Calculated electron affinity and surface energy for a set of films with (010) faces that contain iodine

The table below gives the electron affinity and surface energy of 9 films with (010) faces that contain iodine, all calculated with PBE in GPAW.

| crystal | crystal structure | film | electron affinity (eV) | surface energy (J/m²) |
|---|---|---|---|---|
| Bi4AsTe4I(010) | C2/m | 6.5 Å | 4.8 | 0.29 |
| BiSeI(010) | Pnma | 6.3 Å | 4.1 | 0.29 |
| BiSI(010) | Pnma | 6.2 Å | 4.0 | 0.31 |
| Cu2ICl(010) | Pmc2_1 | 14.0 Å | 4.0 | -0.05 |
| CsPbI3(010) | Pnma | 7.3 Å | 3.4 | 0.14 |
| LiPbIO(010) | C2/m | 10.1 Å | 2.8 | 0.27 |
| BaI2(010) | Pnma | 5.4 Å | 2.5 | 0.03 |
| Ca4TeCI2(010) | C2/m | 10.4 Å | 2.3 | 0.43 |
| Ba6SiGeI4(010) | Fdd2 | 3.6 Å | 2.1 | 0.29 |

In this table the surface energy and the electron affinity show no clear relation.